### Table of formation energy, volume per atom and net spin moment per atom for crystals of space group I4/mmm that contain iron

What follows is a table of formation energy, volume per atom and net spin moment per atom for 7 crystals of space group I4/mmm that contain iron, computed with PBE in VASP 6.6.1. The mean atomic mass is fixed by the formula, so it is not something the calculations produced.

| crystal | formation energy (eV/atom) | volume per atom (Å³) | net moment per atom (μB) | mean atomic mass (u) |
|---|---|---|---|---|
| YAl8Fe4 | −0.43 | 14.62 | 0.41 | 40.63 |
| V4Fe4Si7 | −0.48 | 12.24 | 0.00 | 41.58 |
| LaAl8Fe4 | −0.39 | 15.16 | 0.45 | 44.47 |
| HfAl8Fe4 | −0.41 | 14.03 | 0.36 | 47.52 |
| Nb4Fe4Si7 | −0.61 | 13.27 | 0.06 | 52.77 |
| LuFe2Si3 | −0.48 | 14.93 | 0.16 | 61.82 |
| Ta4Fe4Si7 | −0.57 | 13.11 | 0.00 | 76.25 |

On the whole, the volume per atom goes up with the net spin moment per atom: where the net spin moment per atom is larger, the volume per atom is mostly larger too. Compare YAl8Fe4 with LuFe2Si3: the net spin moment per atom is 0.41 μB for YAl8Fe4 and 0.16 μB for LuFe2Si3, so YAl8Fe4 has the larger net spin moment per atom. Even so, its volume per atom of 14.62 Å³ is smaller than the 14.93 Å³ of LuFe2Si3. Look at V4Fe4Si7 0.00 μB, Nb4Fe4Si7 0.06 μB, Ta4Fe4Si7 0.00 μB, where just one element goes down the periodic table within its group. The net spin moment per atom does not move in one direction along the series.